**Calculated lattice parameter a, density and formation energy for crystals of space group P-6m2 that contain sulfur**

We calculated the lattice parameter a, density and formation energy of 9 crystals of space group P-6m2 that contain sulfur with rVV10, using VASP 6.6.1. The table shows the results.

```
crystal    a (Å)  density (g/cm³)  formation energy (eV/atom)
WMo3S8      3.22            5.439                      -0.946
ZrMoS4      3.41            4.239                      -1.144
ZrNbTe2S2   3.52            5.722                      -0.824
ZnPbS2      3.94            4.929                      -0.516
NbVMo2S8    3.26            4.374                      -1.007
CdZnS2      4.07            3.942                      -0.501
BeHgS2      3.73            5.597                      -0.391
NbFeSe2S2   3.36            5.194                      -0.673
ZrSnTe2S2   3.83            5.399                      -0.447
```

Crystals with a larger lattice parameter a mostly have a higher formation energy as well. ZrMoS4 goes against this tendency: its lattice parameter a is larger than that of WMo3S8 (3.41 Å against 3.22 Å), yet its formation energy is lower (-1.144 eV/atom against -0.946 eV/atom). Among these crystals, the lattice parameter a is largest for CdZnS2 (4.07 Å) and smallest for WMo3S8 (3.22 Å). Taking the 3 crystals that contain molybdenum separately, their mean lattice parameter a is 3.30 Å, compared with 3.74 Å for the remaining crystals.